**Crystals of space group R3m and their calculated Fermi velocity and density of states near the Fermi level**

Listed here are 9 crystals of space group R3m together with their Fermi velocity and density of states near the Fermi level, which were computed with LDA using Quantum ESPRESSO 7.5. Before these calculations, all structures were relaxed with PBE. Unlike the other columns, the mean atomic mass is derived from the formula rather than calculated.

| crystal | mean atomic mass (u) | mean Fermi velocity (×10⁵ m/s) | DOS within 0.2 eV of the Fermi level (states/eV per atom) |
|---|---|---|---|
| SiPb3 | 162.4 | 5.553 | 0.301 |
| SiGe2Pb | 95.1 | 6.189 | 0.162 |
| InBSbAs | 80.6 | 8.477 | 0.364 |
| NbWCN | 75.7 | 6.042 | 0.367 |
| TaNbCN | 75.0 | 7.633 | 0.294 |
| NiAgAsCl | 69.2 | 3.262 | 0.619 |
| NbMoCN | 53.7 | 5.203 | 0.394 |
| Al2NiCu | 44.1 | 5.201 | 0.465 |
| TiNbCN | 41.7 | 6.174 | 0.355 |

Among the entries, NiAgAsCl has the highest density of states near the Fermi level at 0.619 states/eV per atom, while SiGe2Pb has the lowest, at 0.162 states/eV per atom. The Fermi velocity and the density of states near the Fermi level tend to move in opposite directions: where the Fermi velocity is higher, the density of states near the Fermi level is mostly lower. This is not without exceptions. InBSbAs, whose Fermi velocity of 8.477 ×10⁵ m/s is higher than that of SiPb3 (5.553 ×10⁵ m/s), has a density of states near the Fermi level of 0.364 states/eV per atom, which is higher than the 0.301 states/eV per atom of SiPb3.